## Calculated density of states near the Fermi level and maximum atomic spin moment for point defects in crystals that contain oxygen

Listed here are 7 point defects in crystals that contain oxygen with their density of states near the Fermi level and maximum atomic spin moment. These are calculated values, obtained with r2SCAN in VASP, not measurements.

\begin{tabular}{lrrrr}
\hline
crystal & crystal structure & defect & DOS within 0.4 eV of the Fermi level (states/eV per atom) & max. spin moment of an atom (μB) \\
\hline
VAgSeO & Pmm2 & 25\% N & 0.33 & 1.928 \\
CrO2 & P4\_2/mnm & Fe-doped, cell of 24 atoms & 0.27 & 2.248 \\
TiV3O8 & Cmmm & Cl-doped, cell of 24 atoms & 0.26 & 1.276 \\
Cu4O3 & I4\_1/amd & P-doped, cell of 28 atoms & 0.24 & 0.525 \\
VO2 & P4\_2/mnm & La-doped, cell of 24 atoms & 0.18 & 1.757 \\
LaNiO3 & R-3c & Y-doped, cell of 40 atoms & 0.12 & 1.019 \\
HfTi2VO8 & Cmm2 & Bi-doped, cell of 24 atoms & 0.06 & 0.910 \\
\hline
\end{tabular}

Of the crystals listed, VAgSeO with 25% N has the highest density of states near the Fermi level, at 0.33 states/eV per atom, and Bi-doped HfTi2VO8 has the lowest density of states near the Fermi level, at 0.06 states/eV per atom. As a rule, crystals with a higher density of states near the Fermi level also have a larger maximum atomic spin moment, though the tendency is not strict. Compare P-doped Cu4O3 with Y-doped LaNiO3: the density of states near the Fermi level of P-doped Cu4O3 is higher (0.24 states/eV per atom against 0.12 states/eV per atom), while its maximum atomic spin moment is smaller (0.525 μB against 1.019 μB). This runs against the tendency.